## Table of surface energy and band gap for films that contain magnesium

We calculated the surface energy and band gap of 16 films that contain magnesium with r2SCAN, using VASP, and collected the results in this table.

| crystal | crystal structure | film | surface energy (J/m²) | band gap (eV) |
|---|---|---|---|---|
| Mg2Zn2CdTe5(010) | Imm2 | 4.4 Å | 0.281 | 2.5 |
| MgTe(11-20) | wurtzite | 6.8 Å | 0.377 | 3.3 |
| MgTe2(110) | Pa-3 | 5.0 Å | 0.394 | 1.3 |
| MgCdHg3S5(100) | Imm2 | 6.2 Å | 0.396 | 1.2 |
| MgSe(110) | zinc blende | 16.8 Å | 0.543 | 3.4 |
| MgZn2Cd3O6(10-10) | P31m | 15.2 Å | 0.772 | 1.1 |
| MgGeP2(110) | I-42d | 6.1 Å | 0.844 | 0.8 |
| Mg2SeS(100) | Pmmn | 5.6 Å | 1.057 | 1.0 |
| Ba2MgSO6(110) | Fm-3m | 8.2 Å | 1.094 | 1.6 |
| MgSc(110) | CsCl type | 12.6 Å | 1.176 | 0.0 |
| MgScGa(110) | half-Heusler | 6.8 Å | 1.181 | 0.0 |
| MgCuO3(0001) | R-3 | 4.6 Å | 1.195 | 0.0 |
| MgGaNi2(110) | Heusler | 8.3 Å | 1.304 | 0.0 |
| MgZnO2(11-20) | R3m | 9.7 Å | 1.348 | 2.4 |
| MgNb2S4(100) | Pnnm | 14.3 Å | 1.603 | 0.0 |
| MgZn4O5(100) | C2/m | 8.7 Å | 2.290 | 0.0 |

Crystals with a higher surface energy tend to have a smaller band gap. MgZnO2(11-20) doesn't follow this tendency: its surface energy is higher than that of MgGeP2(110) (1.348 J/m² against 0.844 J/m²), yet its band gap is larger (2.4 eV against 0.8 eV). For the 3 crystals that contain tellurium, the mean surface energy comes to 0.351 J/m². The remaining crystals average 1.139 J/m². At 2.290 J/m², the surface energy of MgZn4O5(100) is the highest surface energy here. The lowest surface energy is that of Mg2Zn2CdTe5(010), at 0.281 J/m².